Crystals that contain gallium: volume per atom and longitudinal speed of sound

Calculations with PET-MAD-S 1.6 in UPET gave the volume per atom and longitudinal speed of sound of 9 crystals that contain gallium, which are listed here.

| crystal | volume per atom (Å³) | longitudinal speed of sound (km/s) |
|---|---|---|
| GaInN2 (P4/mmm) | 11.090 | 6.9 |
| Al3Ga3AsN5 (P3m1) | 12.382 | 7.4 |
| Nb3Ga3N8 (Pm) | 13.886 | 6.0 |
| AlGaIn4P6 (P3m1) | 23.902 | 5.2 |
| GaIn2As3 (Imm2) | 26.473 | 4.2 |
| AlGaIn2SbAs3 (Pmm2) | 26.989 | 4.3 |
| Ga3In2BSb6 (P3m1) | 29.010 | 3.9 |
| AlGaInSb3 (Cm) | 31.018 | 4.0 |
| Al2GaIn5Sb8 (Imm2) | 32.771 | 3.7 |

In most cases, a larger volume per atom goes with a lower longitudinal speed of sound. Al3Ga3AsN5 and GaInN2 run against this tendency: Al3Ga3AsN5 has the larger volume per atom (12.382 Å³ against 11.090 Å³), yet its longitudinal speed of sound is higher (7.4 km/s against 6.9 km/s).